**Table of maximum zone-centre phonon frequency without LO shift, shear modulus, elastic constant C12 and elastic constant C11 for crystals that contain manganese**

Calculated maximum zone-centre phonon frequency without LO shift, shear modulus, elastic constant C12 and elastic constant C11 for 13 crystals that contain manganese. Method: MACE-MPA-0. Code: MACE.

| crystal | structure | max. phonon at Γ, no LO shift (cm⁻¹) | shear modulus (GPa) | C12 (GPa) | C11 (GPa) |
|---|---|---|---|---|---|
| MnAl9HgMo | P-6m2 | 306.1 | 14.49 | 76.2 | 125.9 |
| Li2MnSnS4 | I-42m | 371.9 | 17.24 | 39.8 | 57.9 |
| Na2MnCoAs2 | P-4m2 | 223.4 | 21.98 | 17.9 | 80.5 |
| MnCd2Cu | P4/mmm | 183.1 | 31.39 | 56.6 | 105.7 |
| ScMnIn2Ni4 | R-3m | 214.9 | 38.38 | 91.6 | 201.5 |
| LaScMn2O6 | P-3m1 | 681.6 | 57.00 | 112.8 | 200.5 |
| Mn2Fe5 | R-3m | 195.9 | 61.93 | 46.0 | 216.1 |
| MnAl2B6 | R-3m | 775.4 | 92.67 | 208.7 | 471.6 |
| MnFeNi9Pt | P3m1 | 266.4 | 94.07 | 145.8 | 360.3 |
| MnWAsP | P3m1 | 351.7 | 99.57 | 103.5 | 242.5 |
| Mn3AlCo4 | Im-3m | 365.4 | 105.60 | 140.7 | 272.6 |
| TaNbMn2Ru4 | R-3m | 228.1 | 108.65 | 166.5 | 389.0 |
| TaMnB4 | R3m | 924.8 | 187.27 | 145.4 | 517.6 |

Where the shear modulus is higher, the elastic constant C11 is mostly higher as well. Not all pairs follow. For Mn3AlCo4, shear modulus is 105.60 GPa and elastic constant C11 is 272.6 GPa. For MnAl2B6, shear modulus is 92.67 GPa and elastic constant C11 is 471.6 GPa. So the higher shear modulus comes with the lower elastic constant C11 here. Same for Na2MnCoAs2 and MnAl9HgMo. Na2MnCoAs2 has the higher shear modulus, 21.98 GPa against 14.49 GPa. Its elastic constant C11 of 80.5 GPa is still lower than the 125.9 GPa of MnAl9HgMo. TaMnB4 has the highest elastic constant C11 in the table, 517.6 GPa. Li2MnSnS4 has the lowest, 57.9 GPa.

These calculations do not show whether all of these crystals can be made. Some exist only on paper.